### Crystals that contain oxygen: formation energy and band gap

Here are formation energy and band gap for 9 crystals that contain oxygen. The calculations used LDA and were carried out in Quantum ESPRESSO 7.5. Mean atomic masses were not calculated by the method. They are taken from the formula.

| crystal | structure | formation energy (eV/atom) | mean atomic mass (u) | band gap (eV) |
|---|---|---|---|---|
| BaSrCuBrO2 | R3m | -2.302 | 66.73 | 2.402 |
| Ba2ZrHfO6 | P4/mmm | -3.729 | 64.04 | 3.303 |
| CuAgO | Cmme | -0.352 | 62.47 | 0.333 |
| CrAg3BrO4 | P4/nmm | -1.055 | 57.72 | 0.742 |
| Sr2TiPtO6 | I4/m | -2.752 | 51.42 | 1.070 |
| Zr2HfTiO8 | Immm | -3.698 | 44.73 | 2.643 |
| MgZn5O6 | P3m1 | -1.896 | 37.27 | 1.048 |
| RbLiO | P6_3/mmc | -1.550 | 36.14 | 2.568 |
| Si3SnO8 | R3m | -2.633 | 27.58 | 3.238 |

A larger band gap tends to go with a lower formation energy. RbLiO and Sr2TiPtO6 run against this tendency. The band gap of RbLiO is larger, at 2.568 eV against 1.070 eV. Yet its formation energy is higher, at -1.550 eV/atom against -2.752 eV/atom. The formation energy ranges from -3.729 eV/atom for Ba2ZrHfO6 to -0.352 eV/atom for CuAgO.